## Results for crystals that contain nitrogen: product of resistivity and mean free path, elastic constant C11 and Drude plasma energy

Using PBEsol in VASP, we computed the product of resistivity and mean free path, elastic constant C11 and Drude plasma energy of 12 crystals that contain nitrogen. The table summarizes these results.

```
crystal	structure	resistivity × mean free path (×10⁻¹⁶ Ω m²)	C11 (GPa)	Drude plasma energy (eV)
TiW2CN2	P-6m2	25.87	717.5	2.6
TiTaN	P3m1	22.69	452.8	3.2
TaNbN2	P-3m1	16.09	525.9	4.6
Ta2NbCN2	P-6m2	13.70	607.9	4.0
NbW2CN2	P3m1	13.01	667.6	4.4
TiNb2CN2	P-6m2	9.22	535.1	4.2
WMoN2	P3m1	9.09	377.2	5.2
Ti2VCN2	I4/mmm	8.39	597.1	5.7
VWN2	P-6m2	8.07	702.0	5.4
TaMo2C2N	P-3m1	7.79	585.8	6.0
Nb3CN2	I4/mmm	5.54	559.2	8.7
TaN	rock salt	4.63	781.6	10.9
```

Among these crystals, the elastic constant C11 is highest for TaN (781.6 GPa). It is lowest for WMoN2 (377.2 GPa). Knowing the product of resistivity and mean free path of a crystal here does not indicate its elastic constant C11 in any clear way.